# Work function and density of states near the Fermi level across films with (110) faces

For 16 films with (110) faces, the work function and density of states near the Fermi level were calculated with WC. The calculations were run in GPAW 26.7.0, and the results are collected in the table below. Before these calculations, all structures were relaxed with PBE.

| crystal | crystal structure | film | work function (eV) | DOS within 0.2 eV of the Fermi level (states/eV per atom) |
|---|---|---|---|---|
| FeN(110) | zinc blende | 10.5 Å | 5.05 | 0.7 |
| CoSi2(110) | fluorite | 9.5 Å | 4.96 | 0.6 |
| GaCo(110) | CsCl type | 12.2 Å | 4.94 | 0.6 |
| Ta2W3(110) | – | 11 Å, Ta at the surface | 4.93 | 0.6 |
| Al2CoRh(110) | P4/mmm | 8.3 Å | 4.93 | 0.5 |
| W(110) | – | 11 Å, W at the surface | 4.86 | 0.7 |
| GePb(110) | zinc blende | 6.8 Å | 4.57 | 0.4 |
| Ga4Ni3(110) | C2/m | 10.9 Å | 4.35 | 0.5 |
| MoSiGe(110) | I4mm | 4.6 Å | 4.33 | 0.8 |
| IrSn4(110) | Ccce | 11.3 Å | 4.18 | 0.4 |
| TiAl(110) | – | 10 Å, Al at the surface | 4.07 | 0.9 |
| HfPtBi(110) | I4mm | 7.2 Å | 4.03 | 0.7 |
| Zr2CuOs(110) | P4/mmm | 9.2 Å | 4.01 | 0.8 |
| TiC(110) | rock salt | 12.3 Å | 3.95 | 0.4 |
| HfC(110) | rock salt | 4.9 Å | 3.67 | 0.5 |
| Mg2Zn(110) | C2/c | 8.6 Å | 3.55 | 0.5 |

In this table, the work function and the density of states near the Fermi level show no clear relation.